## Overview of crystals that contain lanthanum with calculated elastic constant C12 and Young's modulus

The values in this table come from MACE-MPA-0 calculations in MACE and cover the elastic constant C12 and Young's modulus of 16 crystals that contain lanthanum. We take the mean atomic mass from the formula, not from the calculations.

\begin{tabular}{lrrr}
\hline
crystal & C12 (GPa) & mean atomic mass (u) & Young's modulus (GPa) \\
\hline
LaSm (R-3m) & 16 & 145 & 47 \\
LaCeCu2Sn2 (P-3m1) & 43 & 107 & 85 \\
Li2LaIn (Heusler) & 27 & 67 & 89 \\
Ca2LaIrO6 (R-3) & 99 & 51 & 123 \\
LiLaTi2O6 (P4/mmm) & 101 & 34 & 226 \\
Li2LaAl (Heusler) & 28 & 45 & 80 \\
LaZn (CsCl type) & 35 & 102 & 56 \\
LaFePS (P4/nmm) & 45 & 64 & 108 \\
La2CrNiO6 (Fm-3m) & 149 & 48 & 194 \\
Ba2LaVCu2O8 (P4/mmm) & 106 & 51 & 141 \\
LaNd (R-3m) & 15 & 142 & 45 \\
LaDyRu6B4 (P6/mmm) & 154 & 79 & 176 \\
La2Al8Mo (P4/mmm) & 23 & 54 & 119 \\
La2GaInNi8 (P-6m2) & 94 & 78 & 125 \\
La2Ga8Co (P4/mmm) & 31 & 81 & 110 \\
La2TiCoS6 (P4/mmm) & 78 & 58 & 71 \\
\hline
\end{tabular}

Of all entries, LaDyRu6B4 reaches the highest elastic constant C12 (154 GPa), while LaNd shows the lowest (15 GPa). In general, the elastic constant C12 rises with the Young's modulus, although not in every case. The tendency does not hold between La2Al8Mo and La2TiCoS6: the Young's modulus is 119 GPa for La2Al8Mo and 71 GPa for La2TiCoS6, but the elastic constant C12 is 23 GPa for La2Al8Mo and 78 GPa for La2TiCoS6, so La2Al8Mo has the lower elastic constant C12.